We look at 12 crystals of space group Pna2_1 in this table. The lattice parameter b and lattice parameter c were calculated with SevenNet-l3i5, using SevenNet 0.13.0.

<table>
<tr><th>crystal</th><th>b (Å)</th><th>c (Å)</th></tr>
<tr><td>ZnSiN2</td><td>6.32</td><td>5.0701</td></tr>
<tr><td>LiGaO2</td><td>6.46</td><td>5.0918</td></tr>
<tr><td>MgSiN2</td><td>6.49</td><td>5.0346</td></tr>
<tr><td>InCuO2</td><td>6.61</td><td>6.5366</td></tr>
<tr><td>MgGeN2</td><td>6.67</td><td>5.2267</td></tr>
<tr><td>MgGeP2</td><td>8.14</td><td>6.4970</td></tr>
<tr><td>LiInS2</td><td>8.18</td><td>6.5742</td></tr>
<tr><td>InAgS2</td><td>8.35</td><td>6.8252</td></tr>
<tr><td>MgSiAs2</td><td>8.39</td><td>6.6273</td></tr>
<tr><td>MgGeAs2</td><td>8.47</td><td>6.7487</td></tr>
<tr><td>NaInS2</td><td>9.00</td><td>6.8333</td></tr>
<tr><td>CsAlSiO4</td><td>9.45</td><td>5.4472</td></tr>
</table>

In most cases a larger lattice parameter b goes with a larger lattice parameter c. Take CsAlSiO4 and InAgS2. The lattice parameter b of CsAlSiO4 is larger, 9.45 Å against 8.35 Å. But its lattice parameter c is smaller, 5.4472 Å against 6.8252 Å. In the series MgGeN2 6.67 Å, MgGeP2 8.14 Å, MgGeAs2 8.47 Å, one element moves down its group. The lattice parameter b goes up every time.